**Calculated minimum direct gap, ionisation energy, electron affinity and surface energy of films with (001) faces that contain hydrogen**

We calculated the minimum direct gap, ionisation energy, electron affinity and surface energy of 6 films with (001) faces that contain hydrogen with PBE, running GPAW, and the values are set out in the table below.

```
crystal      crystal structure    film  minimum direct gap (eV)  ionisation energy (eV)  electron affinity (eV)  surface energy (J/m²)
RbBH4(001)               F-43m  13.9 Å                    5.639                     6.5                   0.906                    0.1
KBH4(001)                F-43m  10.0 Å                    5.769                     6.7                   0.907                    0.1
RbH(001)             rock salt   6.0 Å                    3.399                     3.4                   0.569                    0.1
CaMgH4(001)             P2_1/m  12.0 Å                    3.337                     4.9                   2.153                    0.2
Na3HF2(001)               C2/m  19.0 Å                    3.838                     4.6                   0.789                    0.4
MgH2(001)               rutile  15.0 Å                    4.044                     5.4                   2.031                    0.7
```

The ionisation energy and the minimum direct gap went largely together: a higher ionisation energy usually came with a larger minimum direct gap. One exception was CaMgH4(001): its ionisation energy was higher than that of RbH(001) (4.9 eV against 3.4 eV), yet its minimum direct gap, 3.337 eV, was smaller than the 3.399 eV of RbH(001). The minimum direct gap ranged from 3.337 eV for CaMgH4(001) to 5.769 eV for KBH4(001).